The table below lists the calculated density, mean nearest-neighbour distance and formation energy of 10 crystals of three elements. All values were obtained with rev-vdW-DF2 in VASP.

<table>
<tr><th>crystal</th><th>density (g/cm³)</th><th>mean nearest-neighbour distance (Å)</th><th>formation energy (eV/atom)</th></tr>
<tr><td>GeSnC2 (P3m1)</td><td>6.53</td><td>2.0290</td><td>0.9401</td></tr>
<tr><td>B5Sb3N8 (Pmm2)</td><td>4.18</td><td>1.5697</td><td>0.0156</td></tr>
<tr><td>Sb2TeSe (P3m1)</td><td>6.23</td><td>2.9565</td><td>-0.1627</td></tr>
<tr><td>Al3Sb2N (Immm)</td><td>4.84</td><td>2.3332</td><td>-0.1773</td></tr>
<tr><td>Sn2Bi2Te5 (R3m)</td><td>6.93</td><td>3.0696</td><td>-0.2387</td></tr>
<tr><td>TaMoTe4 (P-6m2)</td><td>8.36</td><td>2.7679</td><td>-0.2749</td></tr>
<tr><td>In2TeSe (P6_3mc)</td><td>5.46</td><td>2.7685</td><td>-0.3672</td></tr>
<tr><td>Ta2GaC (R3m)</td><td>12.98</td><td>2.3349</td><td>-0.5550</td></tr>
<tr><td>NiSb2F12 (P-1)</td><td>4.49</td><td>1.9290</td><td>-2.2006</td></tr>
<tr><td>CdSiF6 (P4/mmm)</td><td>3.04</td><td>1.8489</td><td>-2.3977</td></tr>
</table>

As a rule, though not without exceptions, a larger mean nearest-neighbour distance goes along with a higher density in this set. An exception is Sb2TeSe: its mean nearest-neighbour distance is larger than that of Ta2GaC (2.9565 Å against 2.3349 Å), yet its density is lower (6.23 g/cm³ against 12.98 g/cm³). In2TeSe and GeSnC2 likewise do not follow the pattern: with a mean nearest-neighbour distance of 2.7685 Å, In2TeSe lies above GeSnC2 at 2.0290 Å, but the density of In2TeSe, 5.46 g/cm³, is lower than the 6.53 g/cm³ found for GeSnC2. Among these crystals, Sn2Bi2Te5 has the largest mean nearest-neighbour distance at 3.0696 Å, while B5Sb3N8 has the smallest at 1.5697 Å.